**Formation energy and mean nearest-neighbour distance of crystals of space group P-6m2**

This table holds calculated formation energy and mean nearest-neighbour distance of 14 crystals of space group P-6m2. Method: PBEsol, program: Quantum ESPRESSO. The mean atomic mass follows directly from the composition and was not calculated.

| crystal | formation energy (eV/atom) | mean nearest-neighbour distance (Å) | mean atomic mass (u) |
|---|---|---|---|
| Sc2AlGaO6 | −3.069 | 1.94 | 28.3 |
| LaMg2Te3F | −1.660 | 2.80 | 84.2 |
| NbVN2 | −1.329 | 2.11 | 43.0 |
| Hf6AlSiC4 | −0.899 | 2.35 | 97.8 |
| NbCrN2 | −0.894 | 2.09 | 43.2 |
| InCuO2 | −0.887 | 2.15 | 52.6 |
| Cs6CuAuO2 | −0.601 | 2.98 | 109.0 |
| Ni7Si4 | −0.530 | 2.29 | 47.6 |
| CaNi4Si2Pb | −0.371 | 2.45 | 67.3 |
| TaNb2C3 | −0.224 | 2.25 | 67.1 |
| Mn3Pt2Re3 | −0.182 | 2.55 | 139.2 |
| NbCo6W | −0.154 | 2.45 | 78.8 |
| V4GeSn3H4 | −0.098 | 2.13 | 53.0 |
| Na6SeC | 0.155 | 2.66 | 28.6 |

The mean atomic mass and the mean nearest-neighbour distance tend to rise together: a higher mean atomic mass mostly comes with a larger mean nearest-neighbour distance. The trend fails for TaNb2C3 against Na6SeC. Mean atomic mass: 67.1 u and 28.6 u. Mean nearest-neighbour distance: 2.25 Å and 2.66 Å. So TaNb2C3 has the higher mean atomic mass, yet its mean nearest-neighbour distance is smaller.

The mean nearest-neighbour distance is largest for Cs6CuAuO2, at 2.98 Å, and smallest for Sc2AlGaO6, at 1.94 Å. For Sc2AlGaO6 and Na6SeC the mean atomic mass is close, 28.3 u and 28.6 u, while the mean nearest-neighbour distance is clearly apart, 1.94 Å and 2.66 Å.